Computed entropy at 298 K and c-axis lattice thermal conductivity at 300 K for crystals that contain nitrogen

The following table holds entropy at 298 K and c-axis lattice thermal conductivity at 300 K of 13 crystals that contain nitrogen, as computed with PET-OMAD-S in UPET.

```
crystal           entropy at 298 K (J/(K·mol of atoms))  c-axis lattice thermal conductivity at 300 K (W/(m K))
BN (wurtzite)                                      3.64                                                  632.34
B3PN2 (I-4m2)                                      6.05                                                  140.79
Al2GaN3 (P3m1)                                    12.66                                                   83.25
GaInN2 (P-4m2)                                    20.12                                                   64.24
ScAlN2 (P3m1)                                     14.18                                                   64.23
InAlN2 (P3m1)                                     17.21                                                   61.02
B3AsN2 (I-4m2)                                     8.10                                                   53.66
Sc2AlN3 (P-3m1)                                   14.24                                                   19.06
YAlN2 (P3m1)                                      18.29                                                   14.19
Ca2ZnN2 (I4/mmm)                                  24.08                                                   10.09
ScInN2 (R-3m)                                     20.06                                                    8.82
ScAlInN3 (P3m1)                                   17.36                                                    8.35
Sr2ZnN2 (I4/mmm)                                  29.15                                                    6.46
```

The entropy at 298 K spans from 3.64 J/(K·mol of atoms) for BN to 29.15 J/(K·mol of atoms) for Sr2ZnN2. The entropy at 298 K and the c-axis lattice thermal conductivity at 300 K tend to move in opposite directions: a higher entropy at 298 K usually comes with a lower c-axis lattice thermal conductivity at 300 K. Compare GaInN2 with Sc2AlN3: the entropy at 298 K of GaInN2 is higher (20.12 J/(K·mol of atoms) against 14.24 J/(K·mol of atoms)), and still its c-axis lattice thermal conductivity at 300 K is higher, at 64.24 W/(m K) against 19.06 W/(m K). For the 3 entries that contain boron, the mean entropy at 298 K comes to 5.93 J/(K·mol of atoms). The other entries give 18.73 J/(K·mol of atoms).